### Computed density and volume per atom of crystals of space group P4/mmm

For this part of the report, 7 crystals of space group P4/mmm were calculated with PBE in ABINIT, and their density and volume per atom are given in the table. The mean atomic mass followed from the formula and was therefore not one of the calculated results.

\begin{tabular}{lrrr}
\hline
crystal & density (g/cm³) & mean atomic mass (u) & volume per atom (Å³) \\
\hline
LiO & 2.6 & 11 & 7.45 \\
CoP & 6.7 & 45 & 11.11 \\
ScB & 3.6 & 28 & 13.02 \\
FePt & 14.7 & 125 & 14.14 \\
CuAu & 14.4 & 130 & 14.97 \\
NbRh & 10.3 & 98 & 15.85 \\
TiO & 3.2 & 32 & 16.67 \\
\hline
\end{tabular}

I found that a higher density usually went together with a higher mean atomic mass. An exception to this was ScB: its density (3.6 g/cm³) was higher than that of TiO (3.2 g/cm³), but its mean atomic mass (28 u) was lower than that of TiO (32 u). The lower density of TiO came from the space its atoms occupied. Its volume per atom was 16.67 Å³, compared with 13.02 Å³ for ScB, and this outweighed the higher atomic mass. The density ranged from 2.6 g/cm³ for LiO to 14.7 g/cm³ for FePt.